The table below lists the surface energy and mean nearest-neighbour distance of 14 films with (0001) faces, as calculated with EAM in LAMMPS.

| crystal | crystal structure | film | surface energy (J/m²) | mean nearest-neighbour distance (Å) |
|---|---|---|---|---|
| TaCo3(0001) | R-3m | 10.3 Å | 2.038 | 2.5351 |
| Co3W(0001) | P6_3/mmc | 6.1 Å | 1.951 | 2.4800 |
| Fe3Ni2(0001) | R-3m | 4.0 Å | 2.160 | 2.3800 |
| Ag3Au(0001) | P6_3/mmc | 4.7 Å | 0.928 | 2.7599 |
| W4Mo(0001) | R-3m | 9.1 Å | 3.340 | 2.6745 |
| Ru(0001) | hcp | 10.7 Å | 3.034 | 2.6582 |
| Zr(0001) | P6/mmm | 8.4 Å | 1.682 | 3.0016 |
| Re(0001) | hcp | 11.1 Å | 2.250 | 2.7141 |
| Pd2Pt(0001) | P-3m1 | 13.5 Å | 1.230 | 2.7374 |
| Cu(0001) | hcp | 12.5 Å | 1.216 | 2.5332 |
| ZrTi3(0001) | P6_3/mmc | 9.4 Å | 1.366 | 2.9584 |
| Al3Pt2(0001) | P-3m1 | 10.5 Å | 0.858 | 2.5752 |
| Ni(0001) | hcp | 16.1 Å | 1.748 | 2.4829 |
| TiW4(0001) | R-3m | 13.8 Å | 3.299 | 2.7037 |

Ordering the crystals by mean nearest-neighbour distance does not bring any evident order to their surface energy. Among the crystals listed, 3 contain tungsten. Their surface energy averages 2.863 J/m², compared with 1.683 J/m² for the others.